Consider the 9 crystals of space group Imm2 in the table below, whose band gaps have been obtained from HSEsol calculations run in VASP 6.6.1. Before these calculations, the structures were relaxed with r2SCAN, a different method. The mean atomic mass in the table is not a result of the calculations but follows directly from the formula.

```
crystal      band gap (eV)  mean atomic mass (u)
ScGeBiTe2S2          0.000                    92
Hg3Te2Se             0.000                   156
GaIn2Sb3             0.316                   111
AlIn2Sb2As           0.610                    96
GaIn2N3              1.004                    57
GaIn2P3              1.610                    65
Zn5TeSeS3            1.993                    63
Hf2TiVO8             2.280                    49
SnSiO4               4.645                    35
```

The band gap and the mean atomic mass tend to move in opposite directions: where the band gap is larger, the mean atomic mass is usually lower. GaIn2Sb3 and ScGeBiTe2S2 go against this tendency. GaIn2Sb3 has the larger band gap (0.316 eV against 0.000 eV), yet its mean atomic mass is higher: 111 u against 92 u.